### Longitudinal speed of sound, minimum optical phonon frequency, density of states near the Fermi level and lattice parameter a of crystals of space group R32

Here are the longitudinal speed of sound, minimum optical phonon frequency, density of states near the Fermi level and lattice parameter a of 10 crystals of space group R32, as obtained from PBEsol calculations with VASP.

```
crystal,longitudinal speed of sound (km/s),min. optical phonon at Γ (cm⁻¹),DOS within 0.2 eV of the Fermi level (states/eV per atom),a (Å)
Ni3Se2,5.1,158,0.407,5.944
Ni3S2,6.1,194,0.385,5.638
Ti3W5,4.6,93,1.098,7.057
W5Mo3,5.5,107,0.468,7.105
Al5Mo,7.7,168,0.261,4.909
V3S2,6.6,176,1.156,5.102
AlFeO3,8.6,211,0.645,4.886
Ta3Al2W3,4.9,69,0.841,7.153
TaV2N3,8.4,296,0.113,4.849
Nb3W5,4.9,106,0.781,7.216
```

The longitudinal speed of sound ranges from 4.6 km/s for Ti3W5 up to 8.6 km/s for AlFeO3. There is a tendency for the longitudinal speed of sound to be higher where the minimum optical phonon frequency is higher.

An exception to this is Ni3S2 compared with Al5Mo. Its minimum optical phonon frequency is higher (194 cm⁻¹ against 168 cm⁻¹), and still its longitudinal speed of sound (6.1 km/s) is lower than that of Al5Mo (7.7 km/s). Averaged over the 4 entries that contain tungsten, the longitudinal speed of sound is 5.0 km/s. The remaining crystals average 7.1 km/s.